Crystals that contain niobium compared by volume per atom and density

This table gives the volume per atom and density of 10 crystals that contain niobium. The figures were calculated, using CHGNet 0.3.0 within the chgnet package. The mean atomic mass is simply read off from the formula of each crystal, not obtained from the calculations.

```
crystal                    volume per atom (Å³)  density (g/cm³)  mean atomic mass (u)
NbW (P4/mmm)                             17.195            13.36                   138
NbW (Cmmm)                               17.100            13.44                   138
NbGa2 (P6_222)                           16.549             7.77                    77
TaNbC2 (P-6)                             12.348            10.01                    74
NbMoSi2Ge2 (F222)                        15.053             7.18                    65
BaNbO3 (cubic perovskite)                14.323             6.45                    56
Ba2YNbO6 (Fm-3m)                         15.719             5.84                    55
LaNbO4 (P-4m2)                           12.843             6.37                    49
NbSO (Cmmm)                              15.753             4.95                    47
NbCrS2O10 (P4)                           11.815             3.70                    26
```

As a general trend, a crystal with a higher mean atomic mass tends to have a larger volume per atom too. Compare TaNbC2 with NbSO. The mean atomic mass is 74 u for TaNbC2 and 47 u for NbSO, so TaNbC2 has the higher mean atomic mass, but its volume per atom is smaller: 12.348 Å³ against 15.753 Å³. Of the crystals listed, NbW (P4/mmm) has the largest volume per atom (17.195 Å³) and NbCrS2O10 the smallest (11.815 Å³).